# The density, formation energy and mean nearest-neighbour distance of crystals that contain lutetium

Calculations with PBEsol in VASP yield the density, formation energy and mean nearest-neighbour distance for 9 crystals that contain lutetium. These values make up the table.

```
crystal,structure,density (g/cm³),formation energy (eV/atom),mean nearest-neighbour distance (Å)
LuAg2B6,Cmmm,8.1,0.070,2.0265
LuPb2AsO6,P4/mmm,9.4,-1.645,2.1196
LuYO3,I4/mcm,7.8,-3.407,2.1612
Lu2Y2S3O3,Pm,6.3,-2.824,2.3492
LuSeF,R-3m,7.7,-2.763,2.5326
LuInRh2Bi,I4mm,10.4,-0.274,2.6900
LuAuGe,P6_3mc,12.6,-0.807,2.7067
Lu3PdPt2Bi3,Imm2,12.9,-0.989,2.8283
Lu4Ag2AuIr,R-3m,13.4,-0.677,2.9152
```

On the whole, the crystals with the higher density are also those with the larger mean nearest-neighbour distance. One exception is LuAg2B6. Its density of 8.1 g/cm³ exceeds the 6.3 g/cm³ of Lu2Y2S3O3, but its mean nearest-neighbour distance (2.0265 Å) is smaller than that of Lu2Y2S3O3 (2.3492 Å). The comparison of LuPb2AsO6 and LuSeF likewise runs against the tendency. LuPb2AsO6 has a density of 9.4 g/cm³, which is higher than the 7.7 g/cm³ of LuSeF. Its mean nearest-neighbour distance of 2.1196 Å is nevertheless smaller than the 2.5326 Å of LuSeF. The mean nearest-neighbour distance ranges from 2.0265 Å for LuAg2B6 to 2.9152 Å for Lu4Ag2AuIr.